Formation energy and mean nearest-neighbour distance for crystals that contain titanium

We calculated the formation energy and mean nearest-neighbour distance of 14 crystals that contain titanium. The method was PET-OMat-S, and the program was UPET. The results are in the table. The mean atomic mass in the table followed directly from each formula.

| crystal | structure | formation energy (eV/atom) | mean atomic mass (u) | mean nearest-neighbour distance (Å) |
|---|---|---|---|---|
| TiFe3Co2 | Cmmm | -0.119 | 56 | 2.47 |
| TiVCo4Sn2 | P4/nmm | -0.236 | 71 | 2.61 |
| Ti2W2Si3Ge | Pmm2 | -0.254 | 78 | 2.62 |
| TiVSiGe | Cm | -0.344 | 50 | 2.60 |
| TiMoC | I-4m2 | -0.414 | 52 | 2.05 |
| Ti8Mn4BeOs3 | Pm-3m | -0.440 | 74 | 2.62 |
| Ti2CoPt | P4/mmm | -0.589 | 87 | 2.66 |
| Ti2Co2SiGe | P-6 | -0.692 | 52 | 2.42 |
| TiCoN2 | P3m1 | -0.747 | 34 | 1.92 |
| Ti5Al2C3 | R-3m | -0.782 | 33 | 2.26 |
| TiPtGe | half-Heusler | -0.874 | 105 | 2.59 |
| ZrTiAs2 | P-6m2 | -1.019 | 72 | 2.63 |
| Hf2Ti2CrN5 | I4mm | -1.509 | 57 | 2.11 |
| ZrHfTiN3 | C2/m | -1.709 | 60 | 2.20 |

We saw a tendency in the table. Where the mean nearest-neighbour distance was larger, the mean atomic mass was mostly higher too. The tendency failed for TiVSiGe and ZrHfTiN3. TiVSiGe had a larger mean nearest-neighbour distance (2.60 Å against 2.20 Å). But its mean atomic mass of 50 u was lower than the 60 u of ZrHfTiN3. Of all the crystals, Ti2CoPt reached the largest mean nearest-neighbour distance: 2.66 Å. TiCoN2 had the smallest mean nearest-neighbour distance: 1.92 Å. A similar mean nearest-neighbour distance did not mean a similar mean atomic mass. TiVSiGe and TiPtGe had mean nearest-neighbour distance values of 2.60 Å and 2.59 Å, but mean atomic mass values of 50 u and 105 u.